**Computed defect formation energy, gap between filled and empty levels and maximum atomic spin moment of carbon vacancies in crystals that contain carbon**

Using VASP with PBEsol, the defect formation energy, gap between filled and empty levels and maximum atomic spin moment were calculated for 7 carbon vacancies in crystals that contain carbon, and the table below presents them side by side.

| crystal | crystal structure | defect | defect formation energy (eV) | gap between filled and empty levels (eV) | max. spin moment of an atom (μB) |
|---|---|---|---|---|---|
| Si2CO6 | C2 | C vacancy, cell of 35 atoms | 10.005 | 0.83 | 0.78 |
| ZnCdC4S4N4 | I-4 | C vacancy, cell of 27 atoms | 1.865 | 0.62 | 0.74 |
| Cs2PtC2 | P-3m1 | C vacancy, cell of 29 atoms | 4.046 | 0.43 | 0.51 |
| CO2 | P4_12_12 | C vacancy, cell of 23 atoms | 5.120 | 0.13 | 0.72 |
| C | C2/m | C vacancy (site 3 of 4), cell of 31 atoms | 5.872 | 0.00 | 0.39 |
| SiC | wurtzite | C vacancy, cell of 47 atoms | 4.885 | 0.00 | 0.17 |
| CaMgC2O6 | R-3 | C vacancy, cell of 39 atoms | 10.024 | 0.00 | 0.55 |

Crystals with a larger maximum atomic spin moment tend to have a larger gap between filled and empty levels as well, although this is a tendency rather than a strict rule. The C vacancy in CO2 and the C vacancy in Cs2PtC2 run against this tendency. The C vacancy in CO2 has the larger maximum atomic spin moment (0.72 μB against 0.51 μB), while its gap between filled and empty levels of 0.13 eV is smaller than the 0.43 eV of the C vacancy in Cs2PtC2.

The defect energies refer to neutral defects, with atoms exchanged with the pure elements.